Calculated densities of states near the Fermi level of crystals of space group R3m that contain selenium

This table covers 13 crystals of space group R3m that contain selenium. Their densities of states near the Fermi level were calculated with r2SCAN using GPAW. Unlike the other columns, the mean atomic mass requires no calculation beyond the formula.

\begin{tabular}{lrr}
\hline
crystal & DOS within 0.2 eV of the Fermi level (states/eV per atom) & mean atomic mass (u) \\
\hline
AlAgSe2 & 0.09 & 73 \\
CuGeSbSe & 0.10 & 84 \\
CuGeBiSe & 0.10 & 106 \\
CuGeAsSe & 0.13 & 73 \\
AlAuSe2 & 0.14 & 95 \\
InAgSe2 & 0.16 & 95 \\
InAuSe2 & 0.18 & 117 \\
AuBiTeSe & 0.25 & 153 \\
CuSbSe2 & 0.46 & 86 \\
ZnCuSe2 & 0.48 & 72 \\
Al3AsSe3 & 0.51 & 56 \\
CdCuSe2 & 0.56 & 83 \\
AgAuSeS & 0.81 & 104 \\
\hline
\end{tabular}

In this set, the density of states near the Fermi level does not follow the mean atomic mass in any recognizable way. AlAgSe2 and ZnCuSe2 have nearly the same mean atomic mass, 73 u and 72 u, but clearly different densities of states near the Fermi level, 0.09 states/eV per atom and 0.48 states/eV per atom.